We list 13 crystals that contain aluminium in the table below. Each row shows the electronic permittivity, effective electron mass, mean nearest-neighbour distance and maximum zone-centre phonon frequency without LO shift of one crystal. These values were computed with PBEsol in VASP 6.6.1.

```
crystal	structure	electronic relative permittivity	electron mass (mₑ)	mean nearest-neighbour distance (Å)	max. phonon at Γ, no LO shift (cm⁻¹)
AlHO2	Pa-3	3.442	0.4	1.38	1604.69
KAlF4	Cmmm	1.916	0.6	1.93	746.29
YAl2GaN4	Cm	5.883	0.2	1.94	718.93
AlInO3	R-3	4.131	0.3	1.94	667.49
AlGaB2N4	P-42m	5.175	0.5	1.70	938.51
GaAl3N4	P-43m	4.904	0.4	1.90	702.68
KAlSiO4	P31c	2.481	0.5	1.83	1100.81
LuYAl2O6	P-3m1	3.873	0.4	1.92	841.75
Al5C3N	P6_3/mmc	7.260	0.3	1.96	833.21
AlGaCu2O4	Pnnm	5.773	0.6	1.87	773.30
Sc3Al2InN6	P31m	6.308	0.3	1.98	657.85
AlP	zinc blende	8.320	0.3	2.37	433.80
Sc5AlN6	P-6m2	7.479	0.4	2.10	768.69
```

AlHO2 has the highest maximum zone-centre phonon frequency without LO shift in the table, at 1604.69 cm⁻¹. AlP has the lowest, at 433.80 cm⁻¹. In most cases, the crystal with the larger mean nearest-neighbour distance has the lower maximum zone-centre phonon frequency without LO shift. Compare Al5C3N with GaAl3N4. The mean nearest-neighbour distance is larger for Al5C3N (1.96 Å against 1.90 Å). The maximum zone-centre phonon frequency without LO shift is higher for Al5C3N (833.21 cm⁻¹ against 702.68 cm⁻¹). This runs against the tendency. 5 crystals in the table contain oxygen. Their mean maximum zone-centre phonon frequency without LO shift is 997.61 cm⁻¹. The mean for the other crystals is 725.00 cm⁻¹.